PW91 calculations performed in SIESTA 5.4.2 provide the density, volume per atom and formation energy of the 15 crystals of two elements collected here. The mean atomic mass is included for reference. It is derived from the formula rather than from the calculations.

```
crystal    structure  density (g/cm³)  volume per atom (Å³)  mean atomic mass (u)  formation energy (eV/atom)
NiCu          P4/mmm              9.0                11.284                    61                        0.07
SnC        rock salt              7.5                14.534                    65                        1.32
NbP        rock salt              6.2                16.467                    62                       -0.66
AlP2          P6/mmm              3.0                16.164                    30                        0.35
CaBr2           Pnnm              3.3                33.492                    67                       -2.30
ScAl2    cubic Laves              3.0                18.278                    33                       -0.51
CaBi3     Cu3Au type              8.8                31.478                   167                       -0.42
Fe2Ni    cubic Laves              8.0                11.828                    57                        0.18
Zr5Sn3      P6_3/mcm              7.3                23.063                   102                       -0.54
Ta7W            P2/m             16.8                17.971                   181                       -0.01
SiC        NiAs type              3.8                 8.669                    20                        0.58
CsBa2       P6_3/mmc              3.4                65.992                   136                        0.14
CrSi2       fluorite              3.8                15.692                    36                        0.21
CaPd5         P6/mmm              8.6                18.323                    95                       -0.40
CuIr3     Cu3Au type             18.9                14.045                   160                        0.22
```

CsBa2 and SiC mark the two ends of the volume per atom range, at 65.992 Å³ and 8.669 Å³ respectively. Formation energy and volume per atom are negatively correlated in this set: crystals whose formation energy is higher mostly have a smaller volume per atom. The trend does not hold for CsBa2 and NbP. Although the formation energy of CsBa2, 0.14 eV/atom, is higher than that of NbP, -0.66 eV/atom, the volume per atom of CsBa2 (65.992 Å³) is larger than that of NbP (16.467 Å³). The tendency is also not followed by AlP2 relative to NiCu. The formation energy is higher for AlP2 (0.35 eV/atom) than for NiCu (0.07 eV/atom), whereas the volume per atom is larger for AlP2 (16.164 Å³) than for NiCu (11.284 Å³).